### Substitution energy, distance to the site's neighbours and change in volume per atom of cobalt-doped crystals

Below are 10 cobalt-doped crystals. Their substitution energy, distance to the site's neighbours and change in volume per atom come from calculations with r2SCAN+rVV10 in the unnamed code.

```
crystal,crystal structure,defect,substitution energy (eV),mean distance to neighbours (Å),change in volume (%)
SnS2,CdI2 type,"Co-doped, cell of 27 atoms",1.286,2.307,-5.3
GeSe,Pnma,"Co-doped, cell of 32 atoms",0.780,2.359,-0.2
InCuSe2,I-42d,"Co-doped, cell of 40 atoms",1.125,2.399,-1.8
GaFe3,Fm-3m,"Co-doped, cell of 32 atoms",-0.097,2.472,-0.1
Sn,diamond,"Co-doped, cell of 32 atoms",1.921,2.524,-2.2
TiRu,CsCl type,"Co-doped, cell of 32 atoms",1.232,2.633,-0.7
Rh,fcc,"Co-doped, cell of 27 atoms",0.257,2.650,-0.5
Sb2Te3,R-3m,"Co-doped, cell of 35 atoms",0.876,2.652,-2.2
MnAl12,Im-3,"Co-doped, cell of 52 atoms",0.036,2.653,-0.1
Ir3W,P6_3/mmc,"Co-doped, cell of 24 atoms",0.696,2.692,-1.0
```

There is a trend in the table. Crystals with a larger change in volume per atom tend to have a lower substitution energy. The trend does not hold for Co-doped TiRu and Co-doped Sb2Te3. Co-doped TiRu has a change in volume per atom of -0.7 % and Co-doped Sb2Te3 one of -2.2 %. Still, the substitution energy of Co-doped TiRu is higher: 1.232 eV against 0.876 eV.